# Calculated density and minimum direct gap for crystals of three elements

The values in the table are computed ones: the density and minimum direct gap of 10 crystals of three elements, from PBE+D3(BJ) runs in GPAW 26.7.0.

```
crystal          density (g/cm³)  minimum direct gap (eV)
MgAl2H8 (P-3m1)            1.088                      4.9
Hf4Se7S (Cm)               7.526                      0.4
Bi3As5O12 (P1)             6.005                      2.8
Bi2I3Br3 (Cm)              5.473                      2.3
Al4Se3S3 (P2/m)            3.702                      0.6
Ga3As2P (P3m1)             4.840                      0.7
Pb2TeSe (P-4m2)            5.922                      0.8
BiTeI (P2_1/c)             6.719                      1.1
Sb3AsSe3 (R3m)             5.614                      1.1
ZrHf2S6 (R-3)              5.458                      1.5
```

Among these crystals, MgAl2H8 has the lowest density, 1.088 g/cm³, while Hf4Se7S has the highest density, 7.526 g/cm³. The density does not follow the minimum direct gap in any clear way across these crystals.